Calculated electron affinity and band gap for films with (100) faces that contain oxygen

Below are electron affinity and band gap of 9 films with (100) faces that contain oxygen. All values were calculated in CP2K with PBE. Geometries come from a prior relaxation with LDA.

```
crystal          crystal structure    film  electron affinity (eV)  band gap (eV)
HfO2(100)                 P4_2/nmc   3.5 Å                     2.2          4.060
ZrO2(100)                   Pca2_1   5.2 Å                     3.4          3.854
ZrHfO4(100)                   Pmmn   7.1 Å                     2.3          3.507
LaLuO3(100)                   Pnma  11.8 Å                     2.0          3.143
HfTiO4(100)                P-42_1m   9.3 Å                     4.6          3.008
SrTiO3(100)                 I4/mcm  10.9 Å                     3.8          2.595
Li3AlGa2O6(100)               C2/m  12.9 Å                     3.0          2.231
ZrTi3O8(100)                  Cmmm   9.7 Å                     5.6          1.603
Zr2TeSO2(100)                 P2_1   5.8 Å                     4.0          0.994
```

- Where the electron affinity is larger, the band gap is mostly smaller.
- Compared with LaLuO3(100), ZrO2(100) has the larger electron affinity (3.4 eV against 2.0 eV), yet its band gap of 3.854 eV is larger than the 3.143 eV of LaLuO3(100).
- Of all entries, ZrTi3O8(100) has the largest electron affinity and LaLuO3(100) the smallest electron affinity, at 5.6 eV and 2.0 eV.
- Mean electron affinity: 4.7 eV for the 3 crystals that contain titanium, 2.8 eV for the rest.